## Crystals that contain chromium: net spin moment per atom, degree of spin polarisation near the Fermi level, mean nearest-neighbour distance and formation energy

Here are 10 crystals that contain chromium with their net spin moment per atom, degree of spin polarisation near the Fermi level, mean nearest-neighbour distance and formation energy. These values come from PBEsol calculations run in Quantum ESPRESSO 7.5.

| crystal | net moment per atom (μB) | degree of spin polarisation (%) | mean nearest-neighbour distance (Å) | formation energy (eV/atom) |
|---|---|---|---|---|
| BaCrO3 (cubic perovskite) | 0.4 | 99.1 | 2.10 | -2.405 |
| SrCaCr2O5 (Pmmm) | 0.5 | 88.0 | 2.03 | -2.356 |
| TaCrN2 (P4/mmm) | 0.6 | 7.0 | 2.11 | -0.884 |
| Ta4Cr2N3 (C2/m) | 0.2 | 9.3 | 2.05 | -0.840 |
| Nb2CrCN2 (P-3m1) | 0.4 | 15.8 | 2.12 | -0.810 |
| NbCrCN (R3m) | 0.5 | 10.4 | 2.08 | -0.583 |
| CrCoBr4 (Cmmm) | 0.2 | 100.0 | 2.52 | -0.558 |
| CrCuTe2 (P-3m1) | 0.8 | 61.7 | 2.75 | -0.028 |
| Cr3PtTe3Se (P3m1) | 1.2 | 48.1 | 2.70 | -0.005 |
| CrFe4 (C2/m) | 1.6 | 29.7 | 2.42 | 0.028 |

Looking down the columns, crystals with a larger mean nearest-neighbour distance usually also show a higher formation energy. BaCrO3 and Ta4Cr2N3 go against the trend. The mean nearest-neighbour distance is larger for BaCrO3 (2.10 Å versus 2.05 Å), but the formation energy of BaCrO3 (-2.405 eV/atom) is lower than that of Ta4Cr2N3 (-0.840 eV/atom).

TaCrN2 and NbCrCN are also an exception. The mean nearest-neighbour distance of TaCrN2 (2.11 Å) is larger than that of NbCrCN (2.08 Å), and still the formation energy of TaCrN2 (-0.884 eV/atom) is lower than the -0.583 eV/atom of NbCrCN. Although BaCrO3 and TaCrN2 nearly match in mean nearest-neighbour distance (2.10 Å, 2.11 Å), their formation energy values of -2.405 eV/atom and -0.884 eV/atom are clearly apart.